# Log entry, crystals that contain silicon: mean nearest-neighbour distance, bulk modulus and shear modulus

This table holds the mean nearest-neighbour distance, bulk modulus and shear modulus for 8 crystals that contain silicon. None of it is measured: the numbers were computed with LDA, using SIESTA.

| crystal | mean nearest-neighbour distance (Å) | bulk modulus (GPa) | shear modulus (GPa) |
|---|---|---|---|
| SiSeS (P3m1) | 2.368 | 46.2 | 32.5 |
| Mg4SiGe (P4/mmm) | 2.732 | 59.0 | 48.5 |
| Mg8Si3Ge (Pm-3m) | 2.730 | 59.6 | 48.9 |
| SiGe (P-3m1) | 2.391 | 82.2 | 55.4 |
| Mg4SiSnO8 (F-43m) | 1.868 | 165.1 | 82.8 |
| Mg2SiGeO6 (C2/m) | 1.870 | 201.5 | 109.4 |
| Si3C5 (P-43m) | 1.731 | 256.3 | 227.2 |
| CoSi (P2_13) | 2.286 | 257.3 | 136.3 |

The mean nearest-neighbour distance ranges from 1.731 Å for Si3C5 up to 2.732 Å for Mg4SiGe. Where the shear modulus is higher, the mean nearest-neighbour distance is usually smaller. An exception to watch for is Mg8Si3Ge. Its shear modulus of 48.9 GPa is above the 32.5 GPa of SiSeS, and still its mean nearest-neighbour distance (2.730 Å) is larger than that of SiSeS (2.368 Å).